Volume per atom, band gap and density: results for crystals that contain aluminium

Here are the calculated volume per atom, band gap and density of 9 crystals that contain aluminium. Method: TM, run in VASP 6.6.1.

```
crystal   structure  volume per atom (Å³)  band gap (eV)  density (g/cm³)
Ta2Al3Co       R-3m                 14.40            0.0            9.642
AlMo3         Fm-3m                 15.24            0.0            8.575
MnAlCo2     Heusler                 11.17            0.0            7.423
Al2Ru          Fddd                 13.67            0.2            6.278
AlSb       P4_2/mnm                 30.47            0.8            4.052
AlAs       P4_2/mnm                 23.69            1.5            3.571
Al5Ni        I4/mcm                 15.22            0.0            3.519
AlN        P4_2/mnm                 10.81            3.9            3.148
AlP        P4_2/mnm                 21.18            1.8            2.272
```

In most cases, the crystal with the larger band gap has the lower density. Compare Al2Ru and Al5Ni. Al2Ru has a larger band gap (0.2 eV, against 0.0 eV for Al5Ni), but a higher density (6.278 g/cm³, against 3.519 g/cm³).